# Computed volume per atom and density of states near the Fermi level of crystals of three elements

The table lists 11 crystals of three elements. For each one it gives the volume per atom and density of states near the Fermi level. All values were calculated with PBEsol in the unnamed plane-wave code.

```
crystal,structure,volume per atom (Å³),DOS within 0.2 eV of the Fermi level (states/eV per atom)
VRuSi,half-Heusler,15.089,1.5
La6MgZn,P4/mmm,30.087,1.2
W3Mo2N5,P-6m2,10.015,0.6
CaRuO3,cubic perovskite,11.562,0.6
CaHgCl3,R3c,27.642,0.5
VMo2N3,R32,9.400,0.5
NbAl6W,P4/mmm,15.254,0.5
AgAuSn3,C2,23.005,0.4
Hf3NbN4,Cmmm,11.192,0.4
ZrTa2C3,P-3m1,11.464,0.3
Ca2Al3As3,P4mm,19.985,0.2
```

The density of states near the Fermi level and the volume per atom vary here without a clear connection. Split the table in two. The 3 crystals that contain nitrogen average 10.202 Å³ in volume per atom, the rest 19.261 Å³.